Calculated effective hole mass, lattice parameter a, minimum direct gap and effective electron mass across crystals of space group R3m that contain sulfur

Listed below are 6 crystals of space group R3m that contain sulfur with their effective hole mass, lattice parameter a, minimum direct gap and effective electron mass, all calculated with r2SCAN+D3(BJ) in the unnamed plane-wave code.

```
crystal	hole mass (mₑ)	a (Å)	minimum direct gap (eV)	electron mass (mₑ)
Cd5Te2Se2S	0.25	4.395	0.5	0.095
BiSbTe2S	0.33	4.205	0.4	0.524
Zn3CdSe2S2	0.33	3.965	1.9	0.151
In2SeS	0.28	3.948	1.0	0.145
InBiS3	0.80	3.901	1.5	0.256
WS2	0.64	3.169	2.0	0.559
```

Among all entries, WS2 shows the largest effective electron mass (0.559 mₑ) and Cd5Te2Se2S the smallest (0.095 mₑ). As a rule, though not always, the entries with a larger effective hole mass also show a larger effective electron mass. Consider InBiS3 and BiSbTe2S. Although the effective hole mass of InBiS3 is larger (0.80 mₑ against 0.33 mₑ), its effective electron mass is smaller: 0.256 mₑ against 0.524 mₑ. Of the entries, 3 contain selenium. Their mean effective electron mass is 0.130 mₑ, against 0.446 mₑ for the remainder.